## Calculated values of bulk modulus, mean nearest-neighbour distance and elastic constant C44 for crystals with the fcc structure

The table lists the bulk modulus, mean nearest-neighbour distance and elastic constant C44 of 9 crystals with the fcc structure, calculated with MEAM in LAMMPS.

\begin{tabular}{lrrr}
\hline
crystal & bulk modulus (GPa) & mean nearest-neighbour distance (Å) & C44 (GPa) \\
\hline
Li & 13 & 3.11 & 10 \\
Al & 80 & 2.86 & 32 \\
Cu & 142 & 2.55 & 82 \\
Pt & 289 & 2.77 & 78 \\
Ir & 372 & 2.72 & 270 \\
Co & 195 & 2.50 & 110 \\
Ti & 109 & 2.92 & 63 \\
Pd & 196 & 2.75 & 72 \\
Mg & 37 & 3.20 & 25 \\
\hline
\end{tabular}

Of the crystals in the table, Mg had the largest mean nearest-neighbour distance (3.20 Å) and Co the smallest mean nearest-neighbour distance (2.50 Å). On the whole, the mean nearest-neighbour distance and the elastic constant C44 moved in opposite directions: crystals whose mean nearest-neighbour distance was larger mostly had a lower elastic constant C44. The trend was broken by Pt and Pd: although the mean nearest-neighbour distance was larger for Pt (2.77 Å) than for Pd (2.75 Å), the elastic constant C44 of Pt was higher, at 78 GPa against 72 GPa.